**Minimum direct gap and mean nearest-neighbour distance across sheets that contain antimony, as calculated**

For 13 sheets that contain antimony, the minimum direct gap and mean nearest-neighbour distance were calculated with PBEsol in CP2K, and the table gathers the results.

```
crystal,minimum direct gap (eV),mean nearest-neighbour distance (Å)
Sn2SbPCl2,0.8,2.4673
InSbTe2S,0.8,2.8577
Bi3SbS6,1.2,2.7367
Sb2Te3,0.9,3.0513
GeSb2Te2Se2,0.8,2.8702
ScGe2SbS5,0.8,2.6258
GaGeSbTe4,0.4,2.9084
BiSbTeSe2,1.2,2.9040
Bi3SbTe6,1.1,3.0732
AlSb,1.5,2.5747
BiSbSe3,1.1,2.8422
BiSbTe3,1.0,3.0532
BSb,0.3,2.1561
```

No clear link between mean nearest-neighbour distance and minimum direct gap emerges from these rows. No other crystal in the table reaches the mean nearest-neighbour distance of Bi3SbTe6, 3.0732 Å, and none falls below that of BSb, 2.1561 Å. A close match in mean nearest-neighbour distance does not guarantee one in minimum direct gap. GaGeSbTe4 (2.9084 Å) and BiSbTeSe2 (2.9040 Å) show this, with minimum direct gaps of 0.4 eV and 1.2 eV.